The table lists the maximum atomic spin moment and maximum gap near the Fermi level of 9 point defects in crystals that contain silicon. All values were calculated with LDA in Quantum ESPRESSO 7.5.

```json
[
  {"crystal": "SiO2", "crystal structure": "P4_32_12", "defect": "Si vacancy, cell of 23 atoms", "max. spin moment of an atom (μB)": 0.73, "max. gap near the Fermi level (eV)": 3.581},
  {"crystal": "In2Si2O7", "crystal structure": "C2/m", "defect": "4.76% N", "max. spin moment of an atom (μB)": 0.45, "max. gap near the Fermi level (eV)": 1.708},
  {"crystal": "Li2Si2O5", "crystal structure": "Ccc2", "defect": "N-doped, cell of 36 atoms", "max. spin moment of an atom (μB)": 0.44, "max. gap near the Fermi level (eV)": 4.090},
  {"crystal": "SnSiO4", "crystal structure": "Pc", "defect": "Al-doped, cell of 24 atoms", "max. spin moment of an atom (μB)": 0.35, "max. gap near the Fermi level (eV)": 1.458},
  {"crystal": "Si5GeN8", "crystal structure": "I-4", "defect": "Si vacancy (site 2 of 2), cell of 55 atoms", "max. spin moment of an atom (μB)": 0.34, "max. gap near the Fermi level (eV)": 2.978},
  {"crystal": "Si2CO6", "crystal structure": "C2", "defect": "N-doped, cell of 36 atoms", "max. spin moment of an atom (μB)": 0.22, "max. gap near the Fermi level (eV)": 2.203},
  {"crystal": "Si2GeO6", "crystal structure": "C2", "defect": "Ga-doped, cell of 36 atoms", "max. spin moment of an atom (μB)": 0.12, "max. gap near the Fermi level (eV)": 4.629},
  {"crystal": "Si2N2O", "crystal structure": "Cmc2_1", "defect": "F-doped, cell of 30 atoms", "max. spin moment of an atom (μB)": 0.06, "max. gap near the Fermi level (eV)": 3.980},
  {"crystal": "Si3N4", "crystal structure": "P31c", "defect": "N vacancy (site 4 of 4), cell of 27 atoms", "max. spin moment of an atom (μB)": 0.05, "max. gap near the Fermi level (eV)": 2.940}
]
```

The largest maximum gap near the Fermi level belongs to Ga-doped Si2GeO6, at 4.629 eV. The smallest maximum gap near the Fermi level belongs to Al-doped SnSiO4, at 1.458 eV. In this table the maximum atomic spin moment and the maximum gap near the Fermi level show no clear relation.